## Crystals of space group P312: band gap, lattice parameter a and maximum atomic spin moment

Using r2SCAN as implemented in the unnamed code, the band gap, lattice parameter a and maximum atomic spin moment of 7 crystals of space group P312 were calculated. The results are shown below. The mean atomic mass is not a result of the calculations but follows directly from the formula.

| crystal | band gap (eV) | a (Å) | mean atomic mass (u) | max. spin moment of an atom (μB) |
|---|---|---|---|---|
| SrMnWO6 | 2.48 | 5.07 | 47 | 2.645 |
| KMnAgCl6 | 0.58 | 6.69 | 46 | 3.066 |
| TiAl10W | 0.00 | 4.90 | 42 | 0.783 |
| KMnCuCl6 | 0.00 | 6.30 | 41 | 3.948 |
| SrMnTeO6 | 2.30 | 5.08 | 41 | 2.636 |
| KNaMnCl6 | 1.69 | 6.71 | 37 | 2.994 |
| KLiMnCl6 | 1.70 | 6.30 | 35 | 2.995 |

Crystals with a larger maximum atomic spin moment mostly also have a larger lattice parameter a. Not every pair follows the pattern. For KMnCuCl6 and KNaMnCl6, the maximum atomic spin moments are 3.948 μB and 2.994 μB, so KMnCuCl6 has the larger maximum atomic spin moment, yet the lattice parameters a are 6.30 Å and 6.71 Å, and the lattice parameter a of KMnCuCl6 is the smaller one. At 6.71 Å, the lattice parameter a of KNaMnCl6 is the largest listed here. The smallest value, 4.90 Å, is that of TiAl10W.